**Computed ionisation energy and minimum direct gap, films that contain boron**

I used CP2K with LDA to calculate the ionisation energy and minimum direct gap of the 8 films that contain boron in this table. Structure relaxation was done earlier, with PBE.

| crystal | crystal structure | film | ionisation energy (eV) | minimum direct gap (eV) |
|---|---|---|---|---|
| LaB5C(110) | P4mm | 5.9 Å | 5.08 | 0.45 |
| AlGaInBSb4(010) | Cm | 8.5 Å | 4.99 | 0.99 |
| AlBSbAs(11-20) | R3m | 3.9 Å | 5.31 | 1.15 |
| BAs(110) | zinc blende | 10.2 Å | 5.32 | 1.57 |
| BP(10-10) | wurtzite | 8.3 Å | 5.41 | 1.79 |
| AlBN2(11-20) | P3m1 | 8.6 Å | 5.37 | 2.78 |
| BN(110) | zinc blende | 7.7 Å | 6.96 | 2.91 |
| LaBO3(010) | P2_1/m | 7.7 Å | 6.44 | 3.62 |

As a rule in this table, a higher ionisation energy goes together with a larger minimum direct gap. One pair that does not fit is LaB5C(110) (ionisation energy 5.08 eV, minimum direct gap 0.45 eV) and AlGaInBSb4(010) (ionisation energy 4.99 eV, minimum direct gap 0.99 eV). The ionisation energy of LaB5C(110) is higher, and still its minimum direct gap is smaller.